Computed lattice parameter a and isotopically pure lattice thermal conductivity at 300 K for crystals of space group P3m1 that contain arsenic

Listed here are 12 crystals of space group P3m1 that contain arsenic together with their lattice parameter a and isotopically pure lattice thermal conductivity at 300 K. All values were obtained from r2SCAN calculations carried out in the unnamed code.

<table>
<tr><th>crystal</th><th>a (Å)</th><th>lattice thermal conductivity at 300 K, single isotopes (W/(m K))</th></tr>
<tr><td>GaB2SbAs2</td><td>3.7003</td><td>53.7</td></tr>
<tr><td>Ga2BSbAs2</td><td>3.9043</td><td>42.3</td></tr>
<tr><td>AlGaIn4As6</td><td>4.2041</td><td>15.4</td></tr>
<tr><td>Ga2InAs2P</td><td>4.0562</td><td>19.2</td></tr>
<tr><td>AlGaBiAs</td><td>4.2403</td><td>8.8</td></tr>
<tr><td>In3SbAsP</td><td>4.3751</td><td>12.7</td></tr>
<tr><td>AlIn3As4</td><td>4.2306</td><td>18.8</td></tr>
<tr><td>In2SbAs</td><td>4.4806</td><td>11.8</td></tr>
<tr><td>GaB2As3</td><td>3.5827</td><td>68.0</td></tr>
<tr><td>Al6SbAs3P2</td><td>4.0127</td><td>35.9</td></tr>
<tr><td>In2AsP</td><td>4.2470</td><td>37.7</td></tr>
<tr><td>Ga2InSbAs2</td><td>4.2273</td><td>10.9</td></tr>
</table>

Crystals with a larger lattice parameter a generally have a lower isotopically pure lattice thermal conductivity at 300 K. Against this tendency, the isotopically pure lattice thermal conductivity at 300 K of In2AsP is higher than that of AlGaIn4As6, 37.7 W/(m K) as opposed to 15.4 W/(m K), even though In2AsP has the larger lattice parameter a of the two (4.2470 Å as opposed to 4.2041 Å). At 68.0 W/(m K), GaB2As3 has the highest isotopically pure lattice thermal conductivity at 300 K in the table, and AlGaBiAs, at 8.8 W/(m K), has the lowest.